This table holds calculated mean nearest-neighbour distance and minimum direct gap for 10 crystals that contain hafnium. The calculations used rev-vdW-DF2 as implemented in CP2K 2026.2. Mean atomic mass is taken from the formula, not from the calculations.

| crystal | mean nearest-neighbour distance (Å) | mean atomic mass (u) | minimum direct gap (eV) |
|---|---|---|---|
| ZrHf3Se8 (P2/m) | 2.684 | 104.87 | 0.538 |
| HfSeS (P2/m) | 2.591 | 96.51 | 0.737 |
| HfO2 (P4_2/mnm) | 2.075 | 70.16 | 3.959 |
| HfO2 (Pbcn) | 2.029 | 70.16 | 4.813 |
| Hf2SeSF4 (P4/mmm) | 2.160 | 68.00 | 1.113 |
| Hf3TiO8 (Pmmm) | 2.137 | 59.28 | 1.728 |
| HfSiC2 (P3m1) | 1.987 | 57.65 | 1.242 |
| ZrHfO4 (I4_1/a) | 2.051 | 55.62 | 4.338 |
| HfGe5N8 (R-3m) | 1.967 | 46.69 | 0.673 |
| Zr2HfTiO8 (C222) | 2.018 | 44.73 | 2.905 |

In most cases, the mean atomic mass is higher where the mean nearest-neighbour distance is larger. Hf3TiO8 runs against this: its mean nearest-neighbour distance is larger than that of HfO2 (Pbcn) (2.137 Å against 2.029 Å), yet its mean atomic mass is lower (59.28 u against 70.16 u). The mean nearest-neighbour distance of HfO2 (Pbcn) and of Zr2HfTiO8 is almost equal, 2.029 Å against 2.018 Å. The mean atomic mass is not: 70.16 u against 44.73 u.